**Table of Poisson's ratio, shear modulus and longitudinal speed of sound for crystals of space group Pm-3m**

GPAW 26.7.0 calculations with LDA gave the Poisson's ratio, shear modulus and longitudinal speed of sound of the 9 crystals of space group Pm-3m in the table.

```
crystal	Poisson's ratio	shear modulus (GPa)	longitudinal speed of sound (km/s)
TiIn3N4	0.3005	93	6.36
Ti3InN4	0.2587	160	8.66
Ca3PN	0.1812	60	7.44
Ca3SbN	0.1753	57	6.04
CaZn3O4	0.2929	85	6.92
Ca3AsN	0.1775	59	6.61
Ti3InC	0.2516	102	7.03
Ca3BiN	0.1727	55	5.16
Ca3PCl3	0.2384	32	6.04
```

The highest shear modulus belongs to Ti3InN4, at 160 GPa, and the lowest shear modulus to Ca3PCl3, at 32 GPa. A higher longitudinal speed of sound generally goes with a higher shear modulus here, though not in every case. Not every pair fits. Although the longitudinal speed of sound of Ca3PN is higher than that of TiIn3N4 (7.44 km/s, 6.36 km/s), its shear modulus, 60 GPa, is lower than the 93 GPa of TiIn3N4. In the series Ca3PN 60 GPa, Ca3AsN 59 GPa, Ca3SbN 57 GPa, Ca3BiN 55 GPa, where one element moves down its group, the shear modulus falls at each step. Averaged over the 3 crystals that contain indium, the shear modulus is 118 GPa, against 58 GPa for the rest.